Below are the ionisation energy, electron affinity, surface energy and minimum direct gap of 9 films with (11-20) faces, all computed with LDA using Quantum ESPRESSO.

```
crystal             crystal structure   film  ionisation energy (eV)  electron affinity (eV)  surface energy (J/m²)  minimum direct gap (eV)
Al2Ga2InAs5(11-20)                R3m  4.0 Å                   5.536                     3.9                    0.6                    1.796
ScAlN2(11-20)                     R3m  6.5 Å                   4.600                     2.6                    1.7                    2.046
GaAlP2(11-20)                    P3m1  7.6 Å                   5.856                     4.2                    0.9                    1.778
SrAgAs(11-20)                P6_3/mmc  4.4 Å                   4.045                     3.5                    1.0                    0.585
CsICl2(11-20)                    R-3m  6.0 Å                   6.187                     4.0                    0.1                    2.462
AlGa4P5(11-20)                    R3m  5.7 Å                   5.619                     5.3                    1.1                    0.453
MgSnSeS(11-20)                    R3m  5.9 Å                   5.105                     3.5                    0.5                    1.859
HgZnTe2(11-20)                    R3m  8.8 Å                   5.216                     4.2                    0.3                    1.047
Cd2TeSe(11-20)                   P3m1  8.8 Å                   5.723                     4.3                    0.3                    1.446
```

Crystals with a higher ionisation energy mostly have a larger electron affinity as well. Not all crystals follow this. CsICl2(11-20) has a higher ionisation energy than AlGa4P5(11-20) (6.187 eV against 5.619 eV) but a smaller electron affinity (4.0 eV against 5.3 eV). AlGa4P5(11-20) has the largest electron affinity in the table, 5.3 eV, and ScAlN2(11-20) the smallest electron affinity, 2.6 eV. Similar ionisation energy does not mean similar electron affinity: Al2Ga2InAs5(11-20) and AlGa4P5(11-20) have 5.536 eV and 5.619 eV, but 3.9 eV and 5.3 eV. Mean electron affinity: 4.5 eV for the 3 crystals that contain gallium, 3.7 eV for the others.